### Table of minimum direct gaps for crystals that contain lead

The minimum direct gaps given here for 13 crystals that contain lead are calculated values, obtained with PBE in FLEUR. Relaxation of the crystal structures had been carried out with LDA before these calculations. Unlike the other columns, the mean atomic mass is derived directly from the formula rather than calculated.

\begin{tabular}{lrr}
\hline
crystal & minimum direct gap (eV) & mean atomic mass (u) \\
\hline
Sr2ZrPbO6 (P4/mmm) & 2.46 & 57 \\
BaZr2PbO6 (Pm) & 3.48 & 62 \\
Sr2HfPbO6 (Amm2) & 1.57 & 66 \\
TiSnPb2O6 (P4/mmm) & 1.83 & 68 \\
ZrTiPb2S2O4 (I4mm) & 1.82 & 68 \\
ZrSnPb2O6 (P4/mmm) & 2.50 & 72 \\
ZrHfPb2O6 (P4/mmm) & 2.46 & 78 \\
BaHf2PbO6 (P4/mmm) & 3.75 & 80 \\
TaPb2BiO6 (Fm-3m) & 0.77 & 90 \\
MgPbSe2 (P3m1) & 1.49 & 97 \\
Pb3TeSeS (P3m1) & 0.35 & 143 \\
CdPbTe2 (P3m1) & 1.45 & 144 \\
Pb2TeSe (R-3m) & 0.39 & 155 \\
\hline
\end{tabular}

In most cases, the mean atomic mass is lower where the minimum direct gap is larger. The tendency is not followed by BaHf2PbO6 and Sr2HfPbO6. Although the minimum direct gap of BaHf2PbO6 is larger (3.75 eV against 1.57 eV), its mean atomic mass is higher than that of Sr2HfPbO6 (80 u against 66 u). Values of minimum direct gap extend from 0.35 eV, calculated for Pb3TeSeS, up to 3.75 eV, calculated for BaHf2PbO6. Crystals that contain tellurium, 3 in number, average 0.73 eV in minimum direct gap, while the remaining crystals average 2.21 eV.